The table lists the electron affinity, ionisation energy and band gap of 6 sheets that contain tungsten, calculated with r2SCAN+rVV10 in VASP 6.6.1. The crystal structures come from a prior relaxation with PBE+D3(BJ).

| crystal | form | electron affinity (eV) | ionisation energy (eV) | band gap (eV) |
|---|---|---|---|---|
| W2TeSe3 | 2 layers | 3.5 | 4.64 | 1.13 |
| WMoO4 | single layer | 5.6 | 6.90 | 1.25 |
| WS2 | 3 layers | 4.1 | 5.32 | 1.25 |
| WSe2 | 4 layers | 3.9 | 5.04 | 1.12 |
| WMoS4 | single layer | 4.1 | 6.03 | 1.92 |
| WMoSe4 | 3 layers | 4.0 | 5.14 | 1.09 |

The band gap ranges from 1.09 eV for WMoSe4 to 1.92 eV for WMoS4. In general, the band gap rises with the ionisation energy, although not in every case. Counter to this tendency, the band gap of WMoSe4 (1.09 eV) is smaller than that of W2TeSe3 (1.13 eV), even though the ionisation energy of WMoSe4 is higher (5.14 eV vs 4.64 eV). Averaged over the 3 crystals that contain selenium, the band gap is 1.11 eV, compared with 1.47 eV for the rest.